## Calculated effective hole mass, density and effective electron mass for crystals that contain tellurium

The table below lists the effective hole mass, density and effective electron mass of 11 crystals that contain tellurium, all calculated with PBEsol in VASP 6.6.1.

\begin{tabular}{lrrrr}
\hline
crystal & structure & hole mass (mₑ) & density (g/cm³) & electron mass (mₑ) \\
\hline
Cs2TeBr3Cl3 & Fmm2 & 1.54 & 4.04 & 0.492 \\
Y2TeSe2 & I-4m2 & 0.98 & 4.67 & 0.216 \\
Zn6Be2TeSeS6 & Pm & 0.33 & 4.33 & 0.184 \\
MgGa2Te4 & I-4 & 0.27 & 5.09 & 0.336 \\
Mg2Zn2Cd4Te5Se3 & Pm & 0.23 & 5.22 & 0.085 \\
SrAg2Te2 & P-3m1 & 0.18 & 6.62 & 0.093 \\
Cd4TeSeS2 & I-42m & 0.18 & 5.38 & 0.070 \\
AlGaCu2Te4 & Pc & 0.17 & 5.67 & 0.071 \\
Cd6TeSe5 & R3 & 0.16 & 5.68 & 0.051 \\
Cd3Te2S & Imm2 & 0.14 & 5.62 & 0.063 \\
Cd4HgTe5 & Cm & 0.08 & 6.24 & 0.030 \\
\hline
\end{tabular}

Of all the crystals listed, SrAg2Te2 has the highest density, 6.62 g/cm³, while Cs2TeBr3Cl3 has the lowest, 4.04 g/cm³. Now compare density with effective hole mass. On the whole, the crystals with a higher density are the ones whose effective hole mass is smaller. A departure from this is found for SrAg2Te2 and Cd3Te2S. Although the density of SrAg2Te2 is higher (6.62 g/cm³ versus 5.62 g/cm³), its effective hole mass is larger (0.18 mₑ versus 0.14 mₑ).